### The ionisation energy and band gap of sheets that contain bismuth

The following table gives the ionisation energy and band gap of 8 sheets that contain bismuth. Every value in it was calculated with r2SCAN+D3(BJ) in VASP 6.6.1.

```
crystal,form,ionisation energy (eV),band gap (eV)
Bi2BrClO2,2 layers,7.502,2.8
Bi2S3,"parallel, S over Bi",6.402,1.2
Bi4Sb2Te9,single layer,5.314,1.0
Bi2Sb4Te9,single layer,5.228,1.0
Bi2Te2S,"parallel, Te over S",5.415,0.9
Bi2Te2Se,3 layers,5.281,0.7
BiSb3Te6,2 layers,4.942,0.7
BiSb3Te3Se3,2 layers,5.133,0.5
```

- If we sort the table by band gap, BiSb3Te3Se3 comes at one end with 0.5 eV and Bi2BrClO2 at the other with 2.8 eV.
- On the whole, crystals with a higher ionisation energy also have a larger band gap, though the rule is not strict.
- Not every pair fits. For Bi2Te2S and Bi2Sb4Te9 the ionisation energy is 5.415 eV and 5.228 eV, the band gap 0.9 eV and 1.0 eV, so Bi2Te2S has the smaller band gap in spite of its higher ionisation energy.